This table covers 9 crystals that contain iron. For each, the elastic constant C13, minimum optical phonon frequency, bulk modulus and elastic constant C44 were computed with EAM. LAMMPS 22 Jul 2025 was used.

```
crystal     structure  C13 (GPa)  min. optical phonon at Γ (cm⁻¹)  bulk modulus (GPa)  C44 (GPa)
Fe2CoNi2         R-3m      78.48                             69.5                 153       47.6
Fe2Co2Ni         I4mm     156.10                            165.0                 165      121.3
Fe2Co2NiPt       P4mm     182.69                            108.3                 204      123.1
FeNi3Pt4         P4mm     195.62                             90.3                 215       93.0
Fe4CoPd5       P4/mmm     159.59                             51.1                 178       87.5
FeCu           P4/mmm     110.73                            169.4                 122       68.4
FeCo2Cu        P4/mmm     128.68                            190.1                 144       93.7
Fe4Co3           R-3m      70.59                             42.9                 136       35.2
FeCo4Pt3       I4/mmm     191.89                             56.3                 206       93.2
```

The elastic constant C13 and the bulk modulus tend to rise together. A higher elastic constant C13 is mostly found with a higher bulk modulus. One exception is FeCu compared with Fe2CoNi2: FeCu has the higher elastic constant C13 of the two (110.73 GPa against 78.48 GPa), yet its bulk modulus is lower (122 GPa against 153 GPa). The bulk modulus ranges from 122 GPa for FeCu to 215 GPa for FeNi3Pt4.